## Minimum direct gaps for a set of crystals of three elements

For 20 crystals of three elements, the minimum direct gaps were computed with HSE06, using VASP. The results are given in the table. The crystal structures had been relaxed with PBEsol before these calculations. The mean atomic mass is included for reference. It is fixed by the formula, not computed.

| crystal | mean atomic mass (u) | minimum direct gap (eV) |
|---|---|---|
| GaInSb2 (R3m) | 107.0 | 0.2 |
| NbFeSb (half-Heusler) | 90.2 | 2.1 |
| In4SbP3 (P-43m) | 84.2 | 0.7 |
| LiAgTe (half-Heusler) | 80.8 | 1.6 |
| AlIn2As3 (P3m1) | 80.2 | 1.1 |
| Ga2InAs3 (P3m1) | 79.8 | 0.7 |
| Cs2PtF6 (Fm-3m) | 63.9 | 5.0 |
| CsCdF3 (cubic perovskite) | 60.5 | 6.8 |
| ScAlAs2 (P3m1) | 55.4 | 2.5 |
| AlIn2N3 (P3m1) | 49.8 | 1.4 |
| Y5AlN6 (P-6m2) | 46.3 | 2.2 |
| Mg2SnS3 (Immm) | 43.9 | 1.6 |
| Al4InP5 (R3m) | 37.8 | 2.8 |
| SiGe5N8 (R-3m) | 35.9 | 3.5 |
| SnSiO4 (C2) | 35.1 | 4.9 |
| MgGeO3 (R32) | 29.0 | 4.9 |
| ScNbF8 (Amm2) | 29.0 | 6.1 |
| Na2NiO2 (P2_1/m) | 27.3 | 3.7 |
| CaTiO3 (R-3) | 27.2 | 5.4 |
| Li4NF (I4_1/a) | 10.1 | 3.6 |

The minimum direct gap is largest for CsCdF3 (6.8 eV) and smallest for GaInSb2 (0.2 eV). Crystals with a higher mean atomic mass mostly have a smaller minimum direct gap, though this is a tendency and not a strict rule. The trend does not hold for CsCdF3 and Li4NF. The mean atomic mass is 60.5 u for CsCdF3 and 10.1 u for Li4NF, while the minimum direct gap is 6.8 eV and 3.6 eV respectively, so the minimum direct gap of CsCdF3 is larger. Likewise, Cs2PtF6 has a higher mean atomic mass than Al4InP5 (63.9 u and 37.8 u), but its minimum direct gap is larger than that of Al4InP5: 5.0 eV for Cs2PtF6 compared with 2.8 eV for Al4InP5. Averaged over the 4 crystals that contain fluorine, the minimum direct gap is 5.4 eV. For the remaining crystals the mean is 2.5 eV.